**Calculated density of states near the Fermi level, maximum shift of a host atom and defect formation energy for point defects in crystals that contain nitrogen**

Using VASP at the r2SCAN level, we computed the density of states near the Fermi level, maximum shift of a host atom and defect formation energy of 15 point defects in crystals that contain nitrogen. The table collects these results.

```
crystal	crystal structure	defect	DOS within 0.4 eV of the Fermi level (states/eV per atom)	max. shift of a host atom (Å)	defect formation energy (eV)
AlInSbN	R3m	In vacancy, cell of 27 atoms	0.2	0.543	1.2
HfTi2CN2	P3m1	B interstitial, cell of 25 atoms	0.3	0.519	3.7
VMo3N4	P-3m1	Mo vacancy (site 1 of 2), cell of 31 atoms	0.4	0.191	1.8
MgHg2N2	P-3m1	Hg vacancy, cell of 34 atoms	0.4	0.187	0.9
Hf2Nb2PC2N	I4/mmm	N-on-P antisite, cell of 32 atoms	0.4	0.168	-2.3
Zr2Hf2C3N	R-3m	Hf vacancy, cell of 31 atoms	0.2	0.145	7.1
YSc2N3	P-3m1	Y vacancy, cell of 23 atoms	0.4	0.144	9.2
ZrTiN	Pmn2_1	Ti-on-Zr antisite, cell of 24 atoms	0.5	0.094	0.0
NbCr2MoN2	P4mm	Nb-on-Cr antisite (site 2 of 2), cell of 24 atoms	0.4	0.076	0.0
ZrTi4N5	C2/m	Zr-on-Ti antisite (site 1 of 2), cell of 30 atoms	0.4	0.064	0.3
ZrNbCN	R3m	N-on-C antisite, cell of 28 atoms	0.3	0.054	-1.3
TaNbN2	P-3m1	N vacancy, cell of 35 atoms	0.4	0.049	3.9
HfWCN	P3m1	N vacancy, cell of 35 atoms	0.4	0.031	3.9
Ta6CN2	P312	N vacancy (site 1 of 2), cell of 26 atoms	0.4	0.029	4.0
Hf3CN2	C2/m	N-on-C antisite, cell of 24 atoms	0.3	0.025	-1.4
```

In this table the density of states near the Fermi level and the defect formation energy show no clear relation to each other. All defects here are neutral. Their energies refer to atoms exchanged with the pure elements.